### Calculated minimum direct gaps of crystals that contain tantalum

Here we have calculated the minimum direct gaps for 6 crystals that contain tantalum, using mTASK as the method and VASP 6.6.1 as the program, and collected the results in a table. For these calculations we started from crystal structures that had been relaxed with HSE06. One column needs no calculation at all: the mean atomic mass comes straight from the formula of each crystal.

| crystal | minimum direct gap (eV) | mean atomic mass (u) |
|---|---|---|
| ScTaPb2O6 (Fm-3m) | 4.17 | 74 |
| NaTaO3 (cubic perovskite) | 4.15 | 50 |
| ScTaPb2O6 (P2_1/c) | 4.09 | 74 |
| ScTaPb2O6 (I4/m) | 3.98 | 74 |
| KTaO3 (cubic perovskite) | 3.89 | 54 |
| TaAgO3 (cubic perovskite) | 3.09 | 67 |

For these crystals, the mean atomic mass varies without any clear link to the minimum direct gap. Looking only at the minimum direct gap, we could hardly tell ScTaPb2O6 (Fm-3m) (4.17 eV) from NaTaO3 (4.15 eV). Their mean atomic mass, on the other hand, is clearly different, with 74 u and 50 u. If we sort the table by minimum direct gap, ScTaPb2O6 (Fm-3m) comes out on top with 4.17 eV, and TaAgO3 sits at the bottom with 3.09 eV.